Here we look at 9 crystals that contain nickel. Their density, net spin moment per atom, volume per atom and density of states near the Fermi level were calculated with r2SCAN+rVV10, using the unnamed code, and are collected in the table.

\begin{tabular}{lrrrrr}
\hline
crystal & structure & density (g/cm³) & net moment per atom (μB) & volume per atom (Å³) & DOS within 0.2 eV of the Fermi level (states/eV per atom) \\
\hline
BaNi3O4 & Cmmm & 5.5 & 0.250 & 14.3 & 0.44 \\
Fe7Ni2 & P-31m & 8.1 & 2.349 & 11.6 & 0.60 \\
FeNi & CsCl type & 8.4 & 1.923 & 11.4 & 1.33 \\
Mn2Fe2Ni5Pt & P4mm & 9.9 & 1.753 & 12.0 & 0.74 \\
NiRuGe & P4/nmm & 9.9 & 0.549 & 13.0 & 0.53 \\
MnFe3Ni2Pt2 & Pmmm & 11.8 & 1.933 & 12.8 & 0.46 \\
Ni3Pt & Cu3Au type & 13.1 & 0.711 & 11.8 & 1.22 \\
NiPt & P4/mmm & 16.3 & 0.642 & 13.0 & 0.99 \\
Fe2NiPt5 & I4/mmm & 17.0 & 1.231 & 14.0 & 0.64 \\
\hline
\end{tabular}

- The net spin moment per atom ranges from 0.250 μB for BaNi3O4 up to 2.349 μB for Fe7Ni2.
- On the whole, the volume per atom decreases as the net spin moment per atom increases.
- Check MnFe3Ni2Pt2 and Ni3Pt for yourself. MnFe3Ni2Pt2 has the larger net spin moment per atom (1.933 μB, against 0.711 μB for Ni3Pt), yet its volume per atom (12.8 Å³) is larger than that of Ni3Pt (11.8 Å³).
- Splitting the table helps: the 5 crystals that contain iron average 1.838 μB in net spin moment per atom, while the others average 0.538 μB.